Crystals with the wurtzite structure: mean nearest-neighbour distance and density

Shown below are 13 crystals with the wurtzite structure with their mean nearest-neighbour distance and density. All values were calculated with SevenNet-0+D3(BJ) using SevenNet 0.13.0.

<table>
<tr><th>crystal</th><th>mean nearest-neighbour distance (Å)</th><th>density (g/cm³)</th></tr>
<tr><td>BP</td><td>1.947</td><td>3.033</td></tr>
<tr><td>SiC</td><td>1.879</td><td>3.241</td></tr>
<tr><td>AlAs</td><td>2.456</td><td>3.707</td></tr>
<tr><td>MgTe</td><td>2.778</td><td>3.819</td></tr>
<tr><td>ZnS</td><td>2.332</td><td>4.143</td></tr>
<tr><td>GaP</td><td>2.354</td><td>4.151</td></tr>
<tr><td>InP</td><td>2.545</td><td>4.758</td></tr>
<tr><td>GaAs</td><td>2.460</td><td>5.239</td></tr>
<tr><td>InAs</td><td>2.642</td><td>5.547</td></tr>
<tr><td>GaN</td><td>1.953</td><td>6.034</td></tr>
<tr><td>CdO</td><td>2.208</td><td>6.413</td></tr>
<tr><td>InN</td><td>2.167</td><td>6.805</td></tr>
<tr><td>HgSe</td><td>2.678</td><td>7.837</td></tr>
</table>

There is no obvious connection here between the density and the mean nearest-neighbour distance. A steady rise in mean nearest-neighbour distance is seen in InN 2.167 Å, InP 2.545 Å, InAs 2.642 Å, where one element moves down its group and the rest stays unchanged. Among these crystals, the mean nearest-neighbour distance is largest for MgTe and smallest for SiC, at 2.778 Å and 1.879 Å respectively.